Listed here are 15 crystals that contain scandium together with their density, formation energy and volume per atom, each value having been calculated at the PET-OMAD-S level in UPET.

| crystal | structure | density (g/cm³) | formation energy (eV/atom) | volume per atom (Å³) |
|---|---|---|---|---|
| Y3Sc2InN6 | P3m1 | 5.947 | −1.5740 | 12.9 |
| ScAl2N3 | Cm | 3.353 | −1.5128 | 11.6 |
| Sc2GaN3 | C2/m | 5.261 | −1.4257 | 10.6 |
| Sc3AlInN5 | I4mm | 5.241 | −1.4004 | 11.0 |
| YSc3Ga2N6 | Pmm2 | 5.526 | −1.3298 | 11.2 |
| Sc4Al2GaInN8 | P2/m | 5.245 | −1.2721 | 10.5 |
| ScGaN2 | Pmmn | 5.743 | −1.1132 | 10.3 |
| ScBN2 | Cm | 3.094 | −1.0893 | 11.2 |
| Sc2B3N5 | R3m | 3.632 | −0.8760 | 8.8 |
| ScBN2 | P-4m2 | 3.640 | −0.8573 | 9.6 |
| Li2ScTaTe4 | P2/m | 6.727 | −0.8082 | 23.1 |
| ScGa2InN4 | R3m | 6.925 | −0.5241 | 10.6 |
| ScAlInAs3 | Imm2 | 4.350 | −0.4535 | 26.2 |
| Lu2Sc2Si3 | P-6m2 | 5.040 | −0.3359 | 24.7 |
| MgSc2C2 | P-3m1 | 3.492 | −0.1593 | 13.1 |

At the upper end of the range of densities stands ScGa2InN4 with 6.925 g/cm³, and at the lower end ScBN2 (Cm) with 3.094 g/cm³. The values of the density and the formation energy vary independently of each other in this table, as far as can be seen. Those 3 crystals in the table that contain boron average 3.455 g/cm³ in density, while the others average 5.237 g/cm³.